Here we give calculated Fermi velocity, lattice parameter a and density for 9 crystals with the Heusler structure that contain antimony. All values come from PBEsol runs in GPAW 26.7.0.

```json
[
  {"crystal": "CuSnSb2", "mean Fermi velocity (×10⁵ m/s)": 9.31, "a (Å)": 7.1231, "density (g/cm³)": 7.83},
  {"crystal": "LiPd2Sb", "mean Fermi velocity (×10⁵ m/s)": 8.07, "a (Å)": 6.2812, "density (g/cm³)": 9.15},
  {"crystal": "KAg2Sb", "mean Fermi velocity (×10⁵ m/s)": 6.89, "a (Å)": 7.1148, "density (g/cm³)": 6.95},
  {"crystal": "NiCu2Sb", "mean Fermi velocity (×10⁵ m/s)": 6.64, "a (Å)": 6.0320, "density (g/cm³)": 9.31},
  {"crystal": "Li2AgSb", "mean Fermi velocity (×10⁵ m/s)": 6.51, "a (Å)": 6.4804, "density (g/cm³)": 5.94},
  {"crystal": "Ca2HgSb", "mean Fermi velocity (×10⁵ m/s)": 5.69, "a (Å)": 7.5574, "density (g/cm³)": 6.19},
  {"crystal": "Ni2AuSb", "mean Fermi velocity (×10⁵ m/s)": 5.33, "a (Å)": 6.1480, "density (g/cm³)": 12.47},
  {"crystal": "MnNi2Sb", "mean Fermi velocity (×10⁵ m/s)": 4.62, "a (Å)": 5.9649, "density (g/cm³)": 9.20},
  {"crystal": "MnCo2Sb", "mean Fermi velocity (×10⁵ m/s)": 3.52, "a (Å)": 5.9347, "density (g/cm³)": 9.36}
]
```

Across the table, density and lattice parameter a mostly move in opposite directions, a higher density usually meaning a smaller lattice parameter a. Despite a density of 7.83 g/cm³, higher than the 5.94 g/cm³ of Li2AgSb, CuSnSb2 has a lattice parameter a of 7.1231 Å, which is larger than the 6.4804 Å of Li2AgSb. Averaged over the 3 entries that contain nickel, the density is 10.33 g/cm³. For the rest it is 7.57 g/cm³. The highest density in the table belongs to Ni2AuSb (12.47 g/cm³), the lowest to Li2AgSb (5.94 g/cm³).